Crystals that contain tungsten: densities of states near the Fermi level

We look at the densities of states near the Fermi level of 10 crystals that contain tungsten. The numbers are calculated, not measured. The method is MS2, and the program is VASP. The crystal structures were relaxed beforehand with r2SCAN. Mean atomic mass needs no calculation of the crystal. The formula fixes it.

| crystal | structure | mean atomic mass (u) | DOS within 0.2 eV of the Fermi level (states/eV per atom) |
|---|---|---|---|
| Pd3W2MoSi3 | I4mm | 96.35 | 0.83 |
| TaNbWC3 | I4mm | 82.29 | 0.37 |
| HfWMo2N4 | P3m1 | 76.28 | 0.35 |
| W2MoSi3Ge3 | I4mm | 85.09 | 0.15 |
| HfNbW2Mo2 | Imm2 | 138.50 | 0.54 |
| WB | Cmcm | 97.33 | 0.40 |
| HfW3N4 | C2/m | 98.25 | 0.38 |
| Ir2W | Cmcm | 189.43 | 0.55 |
| WP2 | Cmc2_1 | 81.93 | 0.18 |
| Ni2W | Cmcm | 100.41 | 0.43 |

The density of states near the Fermi level is highest for Pd3W2MoSi3 (0.83 states/eV per atom). It is lowest for W2MoSi3Ge3 (0.15 states/eV per atom). Crystals with a higher mean atomic mass mostly have a higher density of states near the Fermi level as well. This is a tendency, not a strict rule. Ni2W and Pd3W2MoSi3 do not fit the tendency. Ni2W has a higher mean atomic mass (100.41 u, against 96.35 u for Pd3W2MoSi3). Its density of states near the Fermi level is lower all the same (0.43 states/eV per atom, against 0.83 states/eV per atom). Pd3W2MoSi3 and WB are a useful pair. They share nearly the same mean atomic mass (96.35 u and 97.33 u). Yet their density of states near the Fermi level is clearly different (0.83 states/eV per atom and 0.40 states/eV per atom).